Calculations with PET-OMat-S in UPET gave the Young's modulus and elastic constant C11 of 10 crystals that contain nitrogen, which are collected in the table.

```
crystal            Young's modulus (GPa)  C11 (GPa)
AlGa2P2N (I-4m2)                  142.69      185.6
GaBAsN (R3m)                      224.55      278.3
YSc3AlN5 (R3m)                    308.15      367.2
Al5GaN6 (R3)                      298.74      367.9
Sc3InN4 (R-3m)                    291.65      369.1
HfNbN2 (P4/mmm)                   291.86      418.1
GaB4PN4 (R3m)                     426.08      419.9
TiCrN2 (P-3m1)                    342.13      425.3
ZrTaCN (P4/mmm)                   397.94      490.5
Ti2CrMo5N8 (P3m1)                 463.43      518.2
```

Among these crystals the Young's modulus is highest for Ti2CrMo5N8 (463.43 GPa) and lowest for AlGa2P2N (142.69 GPa). The data show that a higher Young's modulus is usually found alongside a higher elastic constant C11. An exception is found in Sc3InN4 and YSc3AlN5: the elastic constant C11 of Sc3InN4 is higher (369.1 GPa against 367.2 GPa), but its Young's modulus of 291.65 GPa is lower than the 308.15 GPa of YSc3AlN5.